# Crystals of space group P4_2/mnm and their density and volume per atom

This covers 17 crystals of space group P4_2/mnm. For each one the table gives density and volume per atom, calculated with PET-OMAD-S in UPET 0.3.1.

| crystal | density (g/cm³) | volume per atom (Å³) |
|---|---|---|
| Ir | 22.4 | 14.22 |
| Ta2Al | 12.9 | 16.70 |
| Ga3Os | 9.4 | 17.66 |
| In3Co | 8.3 | 20.07 |
| MgTa2O6 | 7.8 | 11.39 |
| Ti2InNi2 | 7.5 | 14.46 |
| MoO2 | 6.6 | 10.80 |
| ZnSb2O6 | 6.5 | 11.47 |
| NbO2 | 5.9 | 11.67 |
| CdSe | 5.4 | 29.64 |
| GaSb | 5.3 | 30.22 |
| ZnSe | 5.1 | 23.54 |
| MgTe | 3.6 | 34.85 |
| MgC2 | 2.1 | 12.65 |
| CaC2 | 2.1 | 16.87 |
| MgS | 2.0 | 23.48 |
| Be | 1.9 | 7.94 |

MgTe has the largest volume per atom, at 34.85 Å³. Be has the smallest, at 7.94 Å³. In this set, volume per atom and density look unrelated. To get the density, divide the mean atomic mass by the volume per atom. With u and Å³ the result times 1.6605 is in g/cm³. Of these crystals, 4 contain oxygen. Their mean volume per atom is 11.33 Å³, against 20.18 Å³ for the rest.